**Values of density of states near the Fermi level and Fermi velocity in crystals of two elements**

Here are 11 crystals of two elements with their density of states near the Fermi level and Fermi velocity. The values were calculated with PW91, using GPAW. The structures were not relaxed with the same method. That step had been done with PBE beforehand. The mean atomic mass column did not need any calculation, since it comes straight from the chemical formula.

```
crystal             DOS within 0.2 eV of the Fermi level (states/eV per atom)  mean Fermi velocity (×10⁵ m/s)  mean atomic mass (u)
SiGe (NiAs type)                                                        0.371                            11.2                  50.4
TaCu (P4/mmm)                                                           0.862                             5.0                 122.2
Ta2Mo (Fmmm)                                                            0.918                             5.5                 152.6
NaAg (Fd-3m)                                                            0.302                             9.0                  65.4
HfN (rock salt)                                                         0.310                            10.7                  96.2
PbBi (P4/mmm)                                                           0.541                            11.0                 208.1
NbV (Cmmm)                                                              1.606                             4.0                  71.9
BaPb (Cmcm)                                                             0.430                             3.7                 172.3
Pt2Rh (CdI2 type)                                                       1.921                             3.5                 164.4
AgTe (zinc blende)                                                      0.893                             5.4                 117.7
ScRu (CsCl type)                                                        0.949                             5.0                  73.0
```

The density of states near the Fermi level is highest for Pt2Rh (1.921 states/eV per atom) and lowest for NaAg (0.302 states/eV per atom). There is a tendency for a higher Fermi velocity to go with a lower density of states near the Fermi level. It is a tendency, not a strict rule. The tendency does not hold for Ta2Mo and BaPb. Although Ta2Mo has a higher Fermi velocity (5.5 ×10⁵ m/s against 3.7 ×10⁵ m/s), its density of states near the Fermi level (0.918 states/eV per atom) is higher than that of BaPb (0.430 states/eV per atom).